Work function and density of states near the Fermi level of single layers

Using LDA in GPAW with local orbitals, we obtained the work function and density of states near the Fermi level of 8 single layers. The table shows them. Before these calculations, all structures had been relaxed with rev-vdW-DF2.

| crystal | work function (eV) | DOS within 0.2 eV of the Fermi level (states/eV per atom) |
|---|---|---|
| FeCuCl4 | 6.203 | 0.57 |
| PtTe | 4.800 | 0.60 |
| TaSnSe4 | 5.577 | 0.46 |
| FeCl2 | 5.345 | 0.93 |
| CoTe2 | 5.094 | 0.73 |
| Cd2TeSe | 5.288 | 0.21 |
| ReMoSe4 | 4.566 | 0.43 |
| HfVTe2S2 | 5.221 | 0.68 |

The work function does not follow the density of states near the Fermi level in any clear way here. The work function is largest for FeCuCl4, at 6.203 eV, and smallest for ReMoSe4, at 4.566 eV.